We calculated the net spin moment per atom and volume per atom of 10 crystals that contain oxygen with PBE+U as implemented in VASP, and the values are collected in the table. The mean atomic mass column was determined from the composition alone and did not depend on the calculations.

```
crystal              net moment per atom (μB)  volume per atom (Å³)  mean atomic mass (u)
Rb4YCoO5 (Cmcm)                         0.000                 20.31                 51.79
SrInNiO4 (Pnma)                         0.000                 16.37                 46.45
La3Fe5GeO14 (P3)                        0.217                 13.52                 43.16
FeAuO3 (Cm)                             0.014                 13.51                 60.16
Eu2MgWO6 (Fm-3m)                        1.400                 12.88                 60.81
Ti4V2Ag3O13 (C2/m)                      0.136                 12.04                 37.50
Ca3MgCrO6 (C2/c)                        0.182                 11.97                 26.59
CoRh2O4 (spinel)                        0.000                 11.34                 46.96
Nb2Zn2Ni2O9 (P-3c1)                     0.000                 11.26                 38.53
MgCr3NiO8 (P2_1)                        0.308                 10.71                 28.23
```

The data gave no indication that the net spin moment per atom and the volume per atom were related. A mean net spin moment per atom of 0.630 μB was found for the 3 crystals that contain magnesium, against 0.052 μB for the others.